# Calculated values of effective hole mass, minimum direct gap and formation energy for crystals that contain scandium

For 12 crystals that contain scandium, the effective hole mass, minimum direct gap and formation energy were calculated with rev-vdW-DF2 using CP2K 2026.2. The results are given in the table below.

```
crystal,hole mass (mₑ),minimum direct gap (eV),formation energy (eV/atom)
YScAl4N6 (Cm),1.5,2.8,-1.667
ScGaN2 (R-3m),0.6,2.7,-1.150
ScAlN2 (R-3m),0.5,2.6,-1.760
Sc3Al2InN6 (P31m),1.3,2.4,-1.461
Sc2Al2InN5 (C2/m),0.5,1.6,-1.312
Sc2Al2GaN5 (C2/m),0.5,1.6,-1.420
YSc2Al2N5 (C2/m),0.4,1.6,-1.699
ScInN2 (R3m),0.5,0.9,-0.931
ScGeBiTe4 (R3m),0.2,0.8,-0.559
ScSbTeSe2 (R3m),0.2,0.7,-0.945
ScGe2SbTe5 (P3m1),0.1,0.4,-0.446
ScSbTe2Se (Cm),0.3,0.4,-0.732
```

On the whole, the minimum direct gap and the effective hole mass rose together: crystals whose minimum direct gap was larger mostly also had a larger effective hole mass. For YSc2Al2N5 and ScInN2, the relation was reversed: YSc2Al2N5 had the larger minimum direct gap (1.6 eV, compared with 0.9 eV), yet its effective hole mass (0.4 mₑ) was smaller than that of ScInN2 (0.5 mₑ). A mean minimum direct gap of 0.6 eV was found for the 4 crystals that contain tellurium, against 2.0 eV for the others.